Formation energy and lattice parameter a across crystals of space group R3 that contain oxygen

Values for formation energy and lattice parameter a of 10 crystals of space group R3 that contain oxygen come from optB88-vdW calculations run in SIESTA.

| crystal | formation energy (eV/atom) | a (Å) |
|---|---|---|
| Sc3GaO6 | −3.5373 | 5.290 |
| Sc2TiGeO6 | −3.1818 | 5.355 |
| Sc2GaInO6 | −2.9795 | 5.348 |
| LaScIn2O6 | −2.7878 | 5.680 |
| BaSrLaRuO6 | −2.7661 | 6.108 |
| LuAlGa2O6 | −2.7357 | 5.182 |
| Ti2AgSbO6 | −2.4031 | 5.235 |
| V2AgSbO6 | −1.9586 | 5.167 |
| MgZn5O6 | −1.9091 | 5.691 |
| GaIn3O6 | −1.9020 | 5.480 |

BaSrLaRuO6 tops the table in lattice parameter a with 6.108 Å, while V2AgSbO6 sits at the bottom with 5.167 Å. The lattice parameter a says little about the formation energy here. With almost equal lattice parameter a (5.680 Å and 5.691 Å), LaScIn2O6 and MgZn5O6 still differ clearly in formation energy (−2.7878 eV/atom and −1.9091 eV/atom).